For 6 crystals that contain oxygen we computed the densities with r2SCAN+rVV10 in VASP, and the results are collected in the table. The mean atomic mass in the table is not a result of the calculations but follows directly from the formula.

```
crystal    structure  mean atomic mass (u)  density (g/cm³)
SnO2          rutile                    50             6.92
NiO      zinc blende                    37             5.73
TiO        NiAs type                    32             5.54
CaO        CsCl type                    28             3.82
TiO2        I4_1/amd                    27             3.89
Al2O3          P-3m1                    20             3.02
```

Sorted from the highest density to the lowest density, the list starts with SnO2 at 6.92 g/cm³ and ends with Al2O3 at 3.02 g/cm³. The density and the mean atomic mass broadly move together here. Where the density is higher, the mean atomic mass is mostly higher too. An example that breaks the trend is TiO2, which has a higher density than CaO (3.89 g/cm³ and 3.82 g/cm³) but a mean atomic mass that is lower (27 u and 28 u).